Calculated electron affinity and minimum direct gap of films with (100) faces that contain sulfur

Below are 9 films with (100) faces that contain sulfur with their electron affinity and minimum direct gap. The values come from calculations with LDA, run in CP2K 2026.2. All calculations start from structures relaxed with r2SCAN.

| crystal | crystal structure | film | electron affinity (eV) | minimum direct gap (eV) |
|---|---|---|---|---|
| CsCSN(100) | Pnma | 12.3 Å | 1.604 | 3.946 |
| LaCuSO(100) | P4/nmm | 3.9 Å | 3.206 | 1.288 |
| Zn5SeS4(100) | Imm2 | 3.8 Å | 3.312 | 2.788 |
| Zn2CdSeS2(100) | I-4m2 | 4.0 Å | 3.717 | 2.202 |
| Zn5TeS4(100) | I-4m2 | 7.8 Å | 3.803 | 1.381 |
| Cd5Se4S(100) | Immm | 3.9 Å | 4.289 | 1.610 |
| ZnCd2Se2S(100) | I-4m2 | 8.4 Å | 4.401 | 1.413 |
| InAgS2(100) | Pna2_1 | 10.5 Å | 5.117 | 0.802 |
| CdAg2SiS4(100) | I-42m | 8.3 Å | 5.622 | 0.406 |

- Where the electron affinity is larger, the minimum direct gap is mostly smaller.
- This does not hold for Cd5Se4S(100) and LaCuSO(100). Cd5Se4S(100) has the larger electron affinity of the two, 4.289 eV against 3.206 eV. Its minimum direct gap of 1.610 eV is larger than the 1.288 eV of LaCuSO(100).
- Of these crystals, CsCSN(100) has the largest minimum direct gap, at 3.946 eV. CdAg2SiS4(100) has the smallest minimum direct gap, at 0.406 eV.